For a first look at crystals of three elements, the table shows the minimum direct gap and effective hole mass of 15 of them, as calculated with HSE06 in VASP 6.6.1.

```
crystal                minimum direct gap (eV)  hole mass (mₑ)
InPF6 (R-3)                                6.1             3.7
SrNiO3 (P6_3mc)                            3.3             2.2
Hf2CN4 (P-3m1)                             3.8             1.3
AlAgS2 (P3m1)                              3.0             0.7
GaCuS2 (R-3m)                              2.5             0.6
NbRuAs (half-Heusler)                      2.5             0.6
Ba3Se2S (Immm)                             3.1             0.5
SrB2C2 (I4/mcm)                            1.4             0.5
Sr2CaSe3 (P-3m1)                           3.8             0.4
MgWN2 (P6_3/mmc)                           2.5             0.4
GaIn6P7 (R3)                               1.6             0.2
ScRhS (half-Heusler)                       0.4             0.2
GaAlSb2 (P3m1)                             0.9             0.2
In6AsN5 (P31m)                             0.4             0.1
CdGeAs2 (I-42d)                            0.5             0.1
```

Crystals with a larger minimum direct gap mostly have a larger effective hole mass as well. The trend is not followed by Sr2CaSe3 and GaCuS2. The minimum direct gap of Sr2CaSe3 is larger (3.8 eV, against 2.5 eV for GaCuS2), while the effective hole mass of Sr2CaSe3, at 0.4 mₑ, is smaller than the 0.6 mₑ of GaCuS2. We can split the table into two groups: 3 crystals that contain arsenic, with a mean minimum direct gap of 1.1 eV, and the rest, with a mean of 2.7 eV.